Maximum atomic spin moment and gap between filled and empty levels of point defects in crystals that contain sulfur

The values in the following table are the maximum atomic spin moment and gap between filled and empty levels of 10 point defects in crystals that contain sulfur. I obtained them from WC calculations carried out in SIESTA. The structures used here had been relaxed beforehand with PBEsol, not with the method of the calculations themselves.

| crystal | crystal structure | defect | max. spin moment of an atom (μB) | gap between filled and empty levels (eV) |
|---|---|---|---|---|
| CdS | wurtzite | Sb-doped, cell of 36 atoms | 0.4 | 0.00 |
| Zn2TeS | P3m1 | Te-on-Zn antisite (site 6 of 6), cell of 36 atoms | 0.0 | 0.00 |
| In2CS | P3m1 | Ti-doped, +1% biaxial strain in the (0001) plane, cell of 36 atoms | 0.7 | 0.00 |
| Cd4TeSeS2 | R3m | Cd vacancy (next to 1 S and 3 Se), cell of 31 atoms | 0.0 | 0.00 |
| K2S | antifluorite | K vacancy, cell of 23 atoms | 0.2 | 0.00 |
| Sr2GeS4 | P2_1/m | Lu-doped, cell of 28 atoms | 0.2 | 0.09 |
| In2SeS | – | Sb-doped, sheet, cell of 32 atoms | 0.4 | 0.18 |
| CrAuS2 | R-3m | Cr-on-Au antisite, cell of 32 atoms | 4.1 | 0.23 |
| LiAlS2 | P3m1 | Al vacancy, cell of 35 atoms | 0.5 | 0.49 |
| Cd5SeS4 | Cm | Mn-doped, cell of 30 atoms | 4.3 | 0.68 |

On the whole, the maximum atomic spin moment is larger where the gap between filled and empty levels is larger. Lu-doped Sr2GeS4 has a larger gap between filled and empty levels than Ti-doped In2CS (0.09 eV against 0.00 eV), yet its maximum atomic spin moment is smaller: 0.2 μB against 0.7 μB.